The table gives calculated values of the density of states near the Fermi level, change in volume per atom and substitution energy for 7 point defects in crystals that contain indium. The calculations were done in Quantum ESPRESSO with PBEsol.

| crystal | crystal structure | defect | DOS within 0.4 eV of the Fermi level (states/eV per atom) | change in volume (%) | substitution energy (eV) |
|---|---|---|---|---|---|
| GaIn2SbAs2 | P3m1 | Zn-doped, cell of 24 atoms | 0.126 | -1.08 | 0.2 |
| LiInAg2 | Heusler | Ga-doped, cell of 32 atoms | 0.282 | 0.60 | 0.9 |
| In2Au | antifluorite | Li-doped, cell of 24 atoms | 0.326 | -0.38 | 0.6 |
| Na3In2Ag | Fd-3m | Cd-doped, cell of 24 atoms | 0.349 | 1.77 | 0.0 |
| GaInTe2 | R-3m | Pb-doped, cell of 28 atoms | 0.384 | 1.18 | 0.2 |
| InHgPt | P3m1 | Cd-doped, cell of 36 atoms | 0.385 | -0.05 | 0.4 |
| Ti4AlInC2 | P-6m2 | S-doped, cell of 32 atoms | 0.425 | 2.06 | -0.3 |

Crystals with a higher density of states near the Fermi level mostly have a larger change in volume per atom as well, although this is a tendency and not a strict rule. An exception is Cd-doped InHgPt: its density of states near the Fermi level is higher than that of Cd-doped Na3In2Ag (0.385 states/eV per atom against 0.349 states/eV per atom), yet its change in volume per atom is smaller (-0.05 % against 1.77 %). Of the crystals in the table, S-doped Ti4AlInC2 has the highest density of states near the Fermi level, at 0.425 states/eV per atom, and Zn-doped GaIn2SbAs2 has the lowest density of states near the Fermi level, at 0.126 states/eV per atom.

The defects are neutral, and their energies are given for atoms exchanged with the pure elements.